### Computed volume per atom and density of crystals that contain scandium

The table below lists the volume per atom and density of 13 crystals that contain scandium, calculated with PBEsol in VASP. The mean atomic mass needs no calculation of this kind, since it is fixed by the formula of each crystal.

\begin{tabular}{lrrr}
\hline
crystal & volume per atom (Å³) & mean atomic mass (u) & density (g/cm³) \\
\hline
Sc2Sb2Te4SeS (Imm2) & 26.907 & 95 & 5.89 \\
Sc2O3 (P-3m1) & 10.866 & 28 & 4.22 \\
Sc2GaCo (P4/mmm) & 16.479 & 55 & 5.51 \\
YScN2 (P-3m1) & 12.728 & 40 & 5.28 \\
ScIn2SbTe3Se3 (Imm2) & 27.194 & 102 & 6.20 \\
Sc2InB2N5 (Immm) & 9.821 & 30 & 5.01 \\
Sc5B2N7 (C2/m) & 10.799 & 25 & 3.78 \\
ScGa2InN4 (P1) & 13.031 & 44 & 5.66 \\
ScSb (P6\_3/mmc) & 30.457 & 83 & 4.54 \\
KScNb2O6 (I-42m) & 11.963 & 37 & 5.08 \\
LuScBiP (P2/m) & 22.974 & 115 & 8.31 \\
ScGa3N4 (P-43m) & 12.071 & 39 & 5.33 \\
YScSi2O7 (C2/c) & 12.253 & 27 & 3.72 \\
\hline
\end{tabular}

The mean atomic mass and the volume per atom move largely in step, and a larger volume per atom is found mostly among the crystals whose mean atomic mass is higher. Compare LuScBiP with ScSb. The former has the higher mean atomic mass, 115 u against 83 u, but its volume per atom is smaller, 22.974 Å³ against 30.457 Å³. The volume per atom ranges from 9.821 Å³ for Sc2InB2N5 to 30.457 Å³ for ScSb.